For 11 point defects in crystals that contain ruthenium, the outward shift of the neighbours, defect formation energy, density of states near the Fermi level and maximum shift of a host atom were calculated with PBEsol using VASP 6.6.1. The results are tabulated below.

```
crystal,crystal structure,defect,mean outward shift of neighbours (Å),defect formation energy (eV),DOS within 0.4 eV of the Fermi level (states/eV per atom),max. shift of a host atom (Å)
TiNbRu2O8,Cmm2,"Nb-on-Ru antisite (site 1 of 2), cell of 24 atoms",0.021,-5.09,0.30,0.24
Ti2TaNbRu4,R-3m,"Ru-on-Ta antisite, cell of 32 atoms",0.114,1.10,0.80,0.20
MgRuSn4,I4/mcm,"Ru-on-Mg antisite, cell of 24 atoms",-0.081,1.11,0.34,0.16
Al6CoNi2Ru3,P-3m1,"Ru vacancy (site 2 of 2), cell of 35 atoms",-0.084,1.30,0.30,0.14
Al6CuRu5,Cmmm,"Ru vacancy (site 2 of 3), cell of 23 atoms",-0.023,1.35,0.42,0.03
PtRu2,R32,"Ru vacancy (next to 4 Pt and 8 Ru), cell of 23 atoms",-0.015,1.80,1.12,0.06
PtRuO4,Cmmm,"Pt vacancy, cell of 23 atoms",0.093,2.24,0.55,0.11
PtRuRe2Si2,Pmn2_1,"Si vacancy (next to 3 Pt, 5 Re and 1 Ru), cell of 23 atoms",-0.123,2.74,0.58,0.52
RuRe,R-3m,"Re vacancy, cell of 31 atoms",-0.051,3.07,0.99,0.06
Al6CoRu3,P3m1,"Al vacancy (site 2 of 6), cell of 29 atoms",-0.047,3.47,0.65,0.21
TaRu3,Cu3Au type,"Ta vacancy, cell of 31 atoms",-0.102,4.74,1.15,0.10
```

The highest defect formation energy in the table belonged to the Ta vacancy in TaRu3 (4.74 eV), the lowest to the Nb-on-Ru antisite in TiNbRu2O8 (-5.09 eV). Where the defect formation energy was higher, the density of states near the Fermi level was usually higher too. The Ru vacancy in Al6CuRu5 and the Ru-on-Ta antisite in Ti2TaNbRu4 went against this tendency. The Ru vacancy in Al6CuRu5 had the higher defect formation energy (1.35 eV against 1.10 eV), yet its density of states near the Fermi level (0.42 states/eV per atom) was lower than that of the Ru-on-Ta antisite in Ti2TaNbRu4 (0.80 states/eV per atom). The defect formation energy hardly differed between the Ru-on-Ta antisite in Ti2TaNbRu4 (1.10 eV) and the Ru-on-Mg antisite in MgRuSn4 (1.11 eV), while the density of states near the Fermi level did: 0.80 states/eV per atom against 0.34 states/eV per atom.

The defect energies assumed neutral defects and exchange of atoms with the pure elements.